## Density and minimum optical phonon frequency for crystals that contain oxygen

The table lists the density and minimum optical phonon frequency of 8 crystals that contain oxygen. All values were calculated with MACE-MPA-0 in MACE 0.3.16.

| crystal | structure | density (g/cm³) | min. optical phonon at Γ (cm⁻¹) |
|---|---|---|---|
| Na2ScInO4 | P-3m1 | 3.691 | -96.84 |
| Y2MgO4 | I4/mmm | 5.135 | -102.86 |
| SrPt2PbO6 | P-6m2 | 8.777 | -144.18 |
| LuYZr2O7 | Imma | 6.343 | -59.62 |
| CaMgPt6O8 | Pm-3 | 11.535 | 17.94 |
| La2LuTaO7 | Cmmm | 7.645 | -122.43 |
| Ca2SnPbO6 | C2/m | 6.051 | -59.93 |
| GaInCu2O4 | C2/m | 6.037 | 83.59 |

The minimum optical phonon frequency and the density show no clear relation in this table.

Where a frequency below is negative, it is imaginary. In that case the structure does not hold in this form.